The 11 films that contain thorium in this table are compared by surface energy, ionisation energy and minimum direct gap. The calculations used r2SCAN and were run in VASP 6.6.1.

| crystal | crystal structure | film | surface energy (J/m²) | ionisation energy (eV) | minimum direct gap (eV) |
|---|---|---|---|---|---|
| ThGeO4(001) | I4_1/a | 5.7 Å | 1.1 | 6.910 | 4.40 |
| ThCl4(110) | I4_1/amd | 17.9 Å | 0.3 | 8.536 | 4.12 |
| ThSbTe(100) | P4/nmm | 8.8 Å | 0.7 | 4.411 | 0.61 |
| ThSeO(100) | P4/nmm | 10.0 Å | 1.1 | 4.516 | 1.84 |
| Th2CeO6(001) | Immm | 17.5 Å | 1.4 | 4.618 | 1.92 |
| ThHfSi2O8(100) | I-4m2 | 3.4 Å | 1.0 | 7.265 | 4.33 |
| ThBaTe4(110) | C2/m | 5.7 Å | 0.4 | 5.354 | 1.43 |
| ThTi2O6(010) | C2/m | 7.6 Å | 1.0 | 6.694 | 3.58 |
| ThAgPO(100) | P4/nmm | 7.9 Å | 1.5 | 3.299 | 0.29 |
| ThSiO4(100) | I4_1/amd | 10.7 Å | 0.9 | 7.143 | 5.12 |
| ThSO(100) | P4/nmm | 7.9 Å | 1.1 | 5.193 | 2.60 |

In most of the table, where the minimum direct gap is larger, the ionisation energy is higher as well. ThGeO4(001) and ThCl4(110) run against this tendency. Although the minimum direct gap of ThGeO4(001) is larger, 4.40 eV as against 4.12 eV, its ionisation energy (6.910 eV) is lower than that of ThCl4(110) (8.536 eV). A further case is given by Th2CeO6(001), whose minimum direct gap is 1.92 eV and thus larger than that of ThBaTe4(110) (1.43 eV). Its ionisation energy, however, is lower: 4.618 eV for Th2CeO6(001) against 5.354 eV for ThBaTe4(110).